# Table of formation energy and mean nearest-neighbour distance for crystals that contain iridium

For 9 crystals that contain iridium we give the formation energy and mean nearest-neighbour distance. All values were computed with optB88-vdW using SIESTA 5.4.2.

| crystal | structure | formation energy (eV/atom) | mean nearest-neighbour distance (Å) |
|---|---|---|---|
| LaScIr4 | F-43m | −0.74 | 2.830 |
| Al2PtIr | Heusler | −0.93 | 2.659 |
| IrRuO4 | Cmmm | −1.26 | 1.964 |
| IrO2 | fluorite | −0.80 | 2.143 |
| TaIr2W | P4/mmm | −0.45 | 2.780 |
| TaNbIr2 | P4/mmm | −0.59 | 2.805 |
| IrO2 | Pa-3 | −1.12 | 2.013 |
| Al2CuIr | Heusler | −0.63 | 2.613 |
| ZrIrSi | Pnma | −1.09 | 2.585 |

The extremes of mean nearest-neighbour distance are LaScIr4 with 2.830 Å and IrRuO4 with 1.964 Å. Crystals with a higher formation energy mostly have a larger mean nearest-neighbour distance as well. TaIr2W and LaScIr4 go against this: TaIr2W has the higher formation energy (−0.45 eV/atom against −0.74 eV/atom), yet its mean nearest-neighbour distance is smaller (2.780 Å against 2.830 Å).